# Calculated maximum atomic spin moment and gap between filled and empty levels for point defects in crystals that contain selenium

This memo covers 13 point defects in crystals that contain selenium. For each, maximum atomic spin moment and gap between filled and empty levels were calculated with r2SCAN, using VASP 6.6.1.

```
crystal      crystal structure                                             defect  max. spin moment of an atom (μB)  gap between filled and empty levels (eV)
CaSeO4                  I4_1/a                          N-doped, cell of 24 atoms                              0.59                                      1.82
PtSn3SeS7                  R3m                          P-doped, cell of 48 atoms                              0.30                                      0.59
Mg2CdSe3                    Cc                          P-doped, cell of 36 atoms                              0.30                                      0.58
AlIn3Se4                     –                  Sn-doped, sheet, cell of 24 atoms                              0.15                                      0.50
InAgGeSe4                  I-4                       In vacancy, cell of 34 atoms                              0.27                                      0.50
Rb2TeSe4                  C2/m                                             25% Nb                              0.75                                      0.44
Na3AsSe3                   R3c                         Sn-doped, cell of 28 atoms                              0.23                                      0.43
Cr4AlCuSe8               F-43m                   C interstitial, cell of 29 atoms                              3.16                                      0.37
Cu2ZnSnSe4                 I-4                                             20% Cr                              3.03                                      0.13
MgHgSe2                   P3m1                                           12.5% Sb                              0.25                                      0.00
GaCuSe2                  I-42d                          W-doped, cell of 32 atoms                              0.73                                      0.00
Mg2Zn4Te5Se               P3m1  Zn-on-Te antisite (site 5 of 5), cell of 36 atoms                              0.20                                      0.00
InCuSe2                  I-42d                          W-doped, cell of 40 atoms                              0.77                                      0.00
```

The maximum atomic spin moment of the C interstitial in Cr4AlCuSe8 is the largest in the set (3.16 μB). The maximum atomic spin moment of Sn-doped AlIn3Se4 is the smallest (0.15 μB). The maximum atomic spin moment does not follow the gap between filled and empty levels in any clear way in this set. For crystals that contain copper (4 of them), the average maximum atomic spin moment is 1.92 μB. For the others it is 0.34 μB.